## Crystals that contain indium: minimum direct gap and volume per atom

Here we compare 9 crystals that contain indium by their minimum direct gap and volume per atom. All values come from calculations with TPSS in VASP.

| crystal | structure | minimum direct gap (eV) | volume per atom (Å³) |
|---|---|---|---|
| Sc2InN3 | P-3m1 | 2.2 | 11.944 |
| YScInN3 | P3m1 | 2.1 | 12.989 |
| InAu7O4 | C2/m | 0.7 | 18.630 |
| Al2InN3 | P3m1 | 1.0 | 12.244 |
| In6WO12 | R-3 | 2.1 | 12.643 |
| InAlSb2 | P-4m2 | 0.6 | 32.694 |
| In2Si2O7 | C2/m | 2.9 | 12.271 |
| InP | zinc blende | 0.6 | 26.337 |
| InAlSb2 | R3m | 0.5 | 32.729 |

The minimum direct gap ranges from 0.5 eV for InAlSb2 (R3m) to 2.9 eV for In2Si2O7. The minimum direct gap and the volume per atom tend to move in opposite directions: a larger minimum direct gap usually comes with a smaller volume per atom. YScInN3 runs against this tendency: its minimum direct gap is larger than that of Al2InN3 (2.1 eV against 1.0 eV), yet its volume per atom is larger (12.989 Å³ against 12.244 Å³).